Computed surface energy and mean nearest-neighbour distance, films with (11-20) faces

This table holds the surface energy and mean nearest-neighbour distance of 7 films with (11-20) faces, calculated with MACE-MPA-0 in MACE.

\begin{tabular}{lrrrr}
\hline
crystal & crystal structure & film & surface energy (J/m²) & mean nearest-neighbour distance (Å) \\
\hline
HfTiC2(11-20) & R-3m & 6.4 Å & 3.2 & 2.07 \\
Ni(11-20) & hcp & 3.7 Å & 2.3 & 2.37 \\
TiO(11-20) & WC type & 5.6 Å & 1.4 & 2.03 \\
LiInO2(11-20) & R-3m & 9.5 Å & 1.3 & 2.08 \\
Ca2IN(11-20) & R-3m & 7.5 Å & 0.5 & 2.53 \\
RbLuSe2(11-20) & R-3m & 8.3 Å & 0.5 & 2.90 \\
CsIBr2(11-20) & R-3m & 9.6 Å & 0.1 & 3.00 \\
\hline
\end{tabular}

As a rule in this table, a larger mean nearest-neighbour distance goes together with a lower surface energy. I note HfTiC2(11-20) against TiO(11-20) as an exception: the mean nearest-neighbour distance is 2.07 Å vs. 2.03 Å, so the mean nearest-neighbour distance of HfTiC2(11-20) is larger, while its surface energy, 3.2 J/m², is higher than the 1.4 J/m² I get for TiO(11-20). Similar mean nearest-neighbour distance does not mean similar surface energy here: HfTiC2(11-20) (2.07 Å, 3.2 J/m²) and LiInO2(11-20) (2.08 Å, 1.3 J/m²).